Table of outward shift of the neighbours and maximum shift of a host atom for a set of point defects in crystals that contain oxygen

This table brings together the outward shift of the neighbours and maximum shift of a host atom of 20 point defects in crystals that contain oxygen. The numbers come from calculations with PET-MAD-S 1.6 in UPET 0.3.1.

\begin{tabular}{lrrrr}
\hline
crystal & crystal structure & defect & mean outward shift of neighbours (Å) & max. shift of a host atom (Å) \\
\hline
SnO & – & Sn vacancy, sheet, cell of 35 atoms & 0.3 & 0.337 \\
BaMoO3 & cubic perovskite & Ba-on-Mo antisite, cell of 35 atoms & 0.3 & 0.318 \\
ZrHf3O8 & Pmm2 & Hf vacancy (site 1 of 2), cell of 23 atoms & 0.2 & 0.268 \\
TiTaNbO6 & C2/m & Ta vacancy (site 2 of 2), cell of 35 atoms & 0.2 & 0.329 \\
AlInCu2O4 & P2/m & In-on-Al antisite, −0.8\% biaxial strain in the (001) plane, cell of 32 atoms & 0.2 & 0.230 \\
HfNbW2O8 & P2/m & W vacancy, cell of 23 atoms & 0.1 & 0.405 \\
SrW2O6 & C2/m & W vacancy, cell of 26 atoms & 0.1 & 0.491 \\
Ti3NbO8 & Cmmm & Ti vacancy (site 2 of 2), cell of 23 atoms & 0.1 & 0.189 \\
CaCuO2 & P4/mmm & Ca vacancy, cell of 31 atoms & 0.1 & 0.136 \\
PtMoO4 & Cmmm & Mo vacancy, cell of 23 atoms & 0.1 & 0.219 \\
LiNbSO & Pmm2 & Li vacancy, cell of 31 atoms & 0.1 & 0.144 \\
NaPd3O4 & Pm-3n & Na-on-Pd antisite, cell of 32 atoms & 0.1 & 0.124 \\
NaTlO2 & R-3m & Na-on-Tl antisite, cell of 28 atoms & 0.1 & 0.119 \\
LiAgIr2O6 & R3 & Ir vacancy (site 1 of 2), cell of 39 atoms & 0.1 & 1.204 \\
Sc2GaInO6 & R3 & In-on-Sc antisite (site 1 of 2), cell of 40 atoms & 0.0 & 0.056 \\
ZrTiO4 & Pc & O vacancy (site 1 of 4), cell of 23 atoms & 0.0 & 0.152 \\
Sc2AlGaO6 & R3 & Al-on-Ga antisite, cell of 40 atoms & -0.1 & 0.061 \\
CuBiTeO & P4/nmm & Te-on-Bi antisite, cell of 32 atoms & -0.1 & 0.117 \\
Li3VO4 & Pmn2\_1 & Li-on-V antisite, cell of 32 atoms & -0.3 & 1.602 \\
WO3 & P-42\_1m & W vacancy, cell of 31 atoms & -0.3 & 2.213 \\
\hline
\end{tabular}

The W vacancy in WO3 stands out with the largest maximum shift of a host atom in the table (2.213 Å), and the In-on-Sc antisite in Sc2GaInO6 has the smallest maximum shift of a host atom (0.056 Å). Across this set, knowing the maximum shift of a host atom of a crystal says little about its outward shift of the neighbours. Averaged over the 3 crystals that contain tungsten, the maximum shift of a host atom is 1.036 Å. For the others it is 0.330 Å.